## Films that contain nitrogen: surface energy, electron affinity and mean nearest-neighbour distance

Calculated with PBEsol in VASP 6.6.1, the surface energy, electron affinity and mean nearest-neighbour distance of 10 films that contain nitrogen are collected in the table below.

| crystal | crystal structure | film | surface energy (J/m²) | electron affinity (eV) | mean nearest-neighbour distance (Å) |
|---|---|---|---|---|---|
| KCSN(010) | Pbcm | 13.1 Å | 0.181 | 1.89 | 1.7131 |
| Al2In2AsN3(010) | Cm | 3.5 Å | 0.617 | 3.52 | 1.9385 |
| Sc3Al2N5(010) | Immm | 6.6 Å | 1.215 | 3.08 | 2.1014 |
| Al2GaB3N6(10-10) | P31m | 4.3 Å | 1.556 | 3.18 | 1.5777 |
| ScAlN2(11-20) | P3m1 | 6.7 Å | 1.578 | 2.17 | 1.8887 |
| InAlN2(100) | Pmn2_1 | 8.2 Å | 1.622 | 4.30 | 1.9147 |
| ScInN2(10-10) | R-3m | 3.8 Å | 1.768 | 4.01 | 2.1261 |
| AlGa2N3(100) | Cmc2_1 | 4.7 Å | 2.006 | 4.08 | 1.8537 |
| Ga3AlN4(010) | Cm | 7.9 Å | 2.014 | 3.88 | 1.8742 |
| Ge2SiN4(010) | P2_1/m | 4.5 Å | 2.476 | 5.54 | 1.7325 |

Taken over the whole table, a higher surface energy is mostly found together with a larger electron affinity. The tendency does not hold for Al2In2AsN3(010) and ScAlN2(11-20). Of the two, Al2In2AsN3(010) has the larger electron affinity (3.52 eV against 2.17 eV), while its surface energy is lower: 0.617 J/m² against 1.578 J/m².